Calculations with WC in SIESTA provide the minimum direct gap, volume per atom and effective electron mass of 9 crystals of four elements, which are given in the table below.

```
crystal,minimum direct gap (eV),volume per atom (Å³),electron mass (mₑ)
Ba2ZnB2O6 (R-3m),3.731,12.3,0.456
MgZn5Te3Se3 (P3m1),0.620,26.7,0.098
CaMgNCl (I-4m2),1.424,16.9,0.226
NaLiBi2O6 (R3),1.016,13.7,0.318
Mg3Cd3Se5S (P3m1),1.269,26.6,0.142
Ba2MgB2O6 (R-3m),4.756,12.3,0.485
MgCd2HgTe4 (Cm),0.757,34.4,0.067
Rb2KInF6 (Fm-3m),5.387,19.2,0.584
Al4In2Sb3As3 (Cm),0.334,28.0,0.052
```

For the 3 crystals that contain oxygen, the volume per atom averages 12.8 Å³, against 25.3 Å³ for the other crystals. The effective electron mass and the volume per atom tend to move in opposite directions: where the effective electron mass is larger, the volume per atom is usually smaller. Not every pair follows this pattern. For Rb2KInF6 the effective electron mass is 0.584 mₑ and for Ba2ZnB2O6 it is 0.456 mₑ, so Rb2KInF6 has the larger effective electron mass, yet the volume per atom of Rb2KInF6, 19.2 Å³, is larger than the 12.3 Å³ of Ba2ZnB2O6.